The table lists 7 point defects in crystals that contain indium. For each, it gives the substitution energy and maximum gap near the Fermi level. The values were calculated with LDA in Quantum ESPRESSO.

| crystal | crystal structure | defect | substitution energy (eV) | max. gap near the Fermi level (eV) |
|---|---|---|---|---|
| GaIn3N4 | Pm | Mg-doped, cell of 32 atoms | 0.659 | 0.3 |
| GaIn3O6 | R3 | Si-doped, cell of 40 atoms | −1.394 | 1.4 |
| Sc3In2N5 | R-3m | Al-doped, cell of 30 atoms | −2.539 | 1.1 |
| Al4InSbAs4 | Imm2 | Zn-doped, cell of 30 atoms | 0.830 | 0.7 |
| Sc3AlInN5 | R3m | Co-doped, cell of 40 atoms | 2.744 | 1.0 |
| GaIn5P6 | Pm | Zn-doped, cell of 24 atoms | 0.509 | 0.7 |
| InPS4 | I-4 | Ge-doped, cell of 30 atoms | 1.181 | 2.1 |

The maximum gap near the Fermi level ranged from 0.3 eV for Mg-doped GaIn3N4 to 2.1 eV for Ge-doped InPS4. We looked for a link between substitution energy and maximum gap near the Fermi level. The table showed none that was clear. The defect energies were for neutral defects, with atoms exchanged with the pure elements.